## The effective electron mass and band gap of crystals that contain oxygen

Calculated effective electron mass and band gap are given for 8 crystals that contain oxygen. The calculations were done with PBEsol in VASP.

| crystal | electron mass (mₑ) | band gap (eV) |
|---|---|---|
| CsRb3Na2O6 (Pmm2) | 1.558 | 1.02 |
| Y2Ti2O7 (Fd-3m) | 0.839 | 2.83 |
| Ba2ZrHf3Sn2O12 (Cm) | 0.770 | 3.09 |
| ZnCdC2O6 (R32) | 0.702 | 3.15 |
| TlAsO4 (I-4) | 0.516 | 1.67 |
| Y2Ge2O7 (C2/m) | 0.447 | 4.03 |
| GdInO3 (P-3m1) | 0.307 | 1.31 |
| Mg2Zn3O5 (Cm) | 0.238 | 1.49 |

Between band gap and effective electron mass, no clear connection appears in this table. The effective electron mass ranges from 0.238 mₑ for Mg2Zn3O5 to 1.558 mₑ for CsRb3Na2O6.

Calculations of this kind do not show whether all of these crystals can be made. Some of them exist only on paper.